**Calculated refractive index at 589 nm and extinction coefficient at 589 nm of crystals of three elements**

The table lists the refractive index at 589 nm and extinction coefficient at 589 nm of 8 crystals of three elements, calculated with LDA in GPAW 26.7.0. A relaxation with r2SCAN preceded these calculations and supplied the crystal structures.

```
crystal   structure  refractive index at 589 nm  extinction coefficient at 589 nm
CuInS2        P-4m2                       2.833                             0.856
AlCuS2        I-42d                       3.014                             0.115
AlCuS2       Pmn2_1                       3.160                             0.341
NbCo2Ag       Pm-3m                       3.184                             3.943
CdPbP2        P-4m2                       3.268                             1.306
CdSnP2        P-4m2                       3.490                             0.817
Al3Ga5C6         Pm                       3.586                             0.123
NbCo2Ag     Heusler                       3.754                             3.147
```

The extinction coefficient at 589 nm does not follow the refractive index at 589 nm in any evident manner here.